For 18 crystals of space group R3m, the mean nearest-neighbour distance, Young's modulus and elastic constant C11 below were calculated with MACE-MPA-0+D3(BJ) using MACE 0.3.16.

\begin{tabular}{lrrr}
\hline
crystal & mean nearest-neighbour distance (Å) & Young's modulus (GPa) & C11 (GPa) \\
\hline
Zn2Al2CdO6 & 1.96 & 115.01 & 207 \\
AlGaIn3N5 & 2.01 & 138.31 & 206 \\
ScInCdO4 & 2.12 & 90.55 & 200 \\
Mg2ZnCdO4 & 2.15 & 199.20 & 268 \\
Zn3Be2Se2S3 & 2.26 & 90.69 & 126 \\
ZnBe3Te3S & 2.30 & 85.57 & 110 \\
Li4GaIn3Se8 & 2.46 & 36.55 & 64 \\
Al5Sb2As3 & 2.49 & 77.92 & 118 \\
Zn2Be3Cd2Te7 & 2.54 & 52.50 & 84 \\
MnCdSe2 & 2.56 & 29.39 & 67 \\
In4SeS3 & 2.57 & 48.71 & 79 \\
CdHgSeS & 2.59 & 29.39 & 69 \\
In5SbAs2P2 & 2.61 & 54.17 & 92 \\
Mg5Zn3Se8 & 2.67 & 109.17 & 131 \\
InBi3S6 & 2.72 & 43.94 & 75 \\
Sc2Te2Se & 2.77 & 50.83 & 77 \\
ScSb3Te5S & 2.91 & 50.06 & 66 \\
KGdTeSe & 3.06 & 51.85 & 67 \\
\hline
\end{tabular}

Crystals that contain oxygen (3 in the table) average 134.92 GPa in Young's modulus, the remaining ones 63.27 GPa. The Young's modulus mostly follows the elastic constant C11, being higher in crystals whose elastic constant C11 is higher. In4SeS3 and KGdTeSe run against the tendency. In4SeS3 has the higher elastic constant C11, 79 GPa against 67 GPa, yet the lower Young's modulus, 48.71 GPa against 51.85 GPa.